Table of estimated Vickers hardness, formation energy, minimum optical phonon frequency and bulk modulus for crystals of space group Imm2

Below are 19 crystals of space group Imm2 with their estimated Vickers hardness, formation energy, minimum optical phonon frequency and bulk modulus, each calculated with PET-OMat-S using UPET 0.3.1.

<table>
<tr><th>crystal</th><th>estimated Vickers hardness (GPa)</th><th>formation energy (eV/atom)</th><th>min. optical phonon at Γ (cm⁻¹)</th><th>bulk modulus (GPa)</th></tr>
<tr><td>In7As2P3N2</td><td>4.7</td><td>-0.040</td><td>35.5</td><td>65.24</td></tr>
<tr><td>Si7Ge3Sn4</td><td>5.5</td><td>0.119</td><td>37.8</td><td>59.87</td></tr>
<tr><td>Al4InSb5</td><td>3.8</td><td>-0.134</td><td>40.9</td><td>45.25</td></tr>
<tr><td>In3Sb2P</td><td>3.3</td><td>-0.129</td><td>42.5</td><td>43.46</td></tr>
<tr><td>In5AsP3N</td><td>4.9</td><td>-0.097</td><td>45.6</td><td>62.80</td></tr>
<tr><td>GaIn4As2P3</td><td>4.6</td><td>-0.244</td><td>46.3</td><td>56.18</td></tr>
<tr><td>Si4GeSn5</td><td>5.1</td><td>0.122</td><td>53.0</td><td>50.29</td></tr>
<tr><td>Ga7As2P3N2</td><td>7.9</td><td>-0.235</td><td>53.9</td><td>83.64</td></tr>
<tr><td>GaIn4P5</td><td>5.1</td><td>-0.260</td><td>55.9</td><td>61.07</td></tr>
<tr><td>Ga5As4N</td><td>6.3</td><td>-0.243</td><td>60.3</td><td>67.99</td></tr>
<tr><td>Al2InAs2N</td><td>5.7</td><td>-0.299</td><td>64.3</td><td>80.63</td></tr>
<tr><td>B7As2P3N2</td><td>18.2</td><td>-0.103</td><td>69.1</td><td>170.07</td></tr>
<tr><td>Al7As2P3N2</td><td>7.8</td><td>-0.586</td><td>69.8</td><td>93.63</td></tr>
<tr><td>GeSn3C2</td><td>7.1</td><td>0.648</td><td>70.5</td><td>81.44</td></tr>
<tr><td>AlGa2As2N</td><td>7.5</td><td>-0.304</td><td>70.8</td><td>83.75</td></tr>
<tr><td>Si9Sn</td><td>8.0</td><td>0.053</td><td>76.1</td><td>78.98</td></tr>
<tr><td>Al2InAsP2</td><td>5.8</td><td>-0.455</td><td>79.2</td><td>69.19</td></tr>
<tr><td>Al5AsP3N</td><td>7.4</td><td>-0.597</td><td>81.8</td><td>89.88</td></tr>
<tr><td>Al3AsPN</td><td>8.2</td><td>-0.590</td><td>100.8</td><td>94.59</td></tr>
</table>

The estimated Vickers hardness and the bulk modulus mostly rise together: a higher estimated Vickers hardness usually comes with a higher bulk modulus. Compared with Al5AsP3N, Si9Sn has a higher estimated Vickers hardness (8.0 GPa against 7.4 GPa) and still a bulk modulus that is lower (78.98 GPa against 89.88 GPa). Averaged over the 8 crystals that contain indium, the estimated Vickers hardness is 4.7 GPa. The remaining crystals average 8.1 GPa.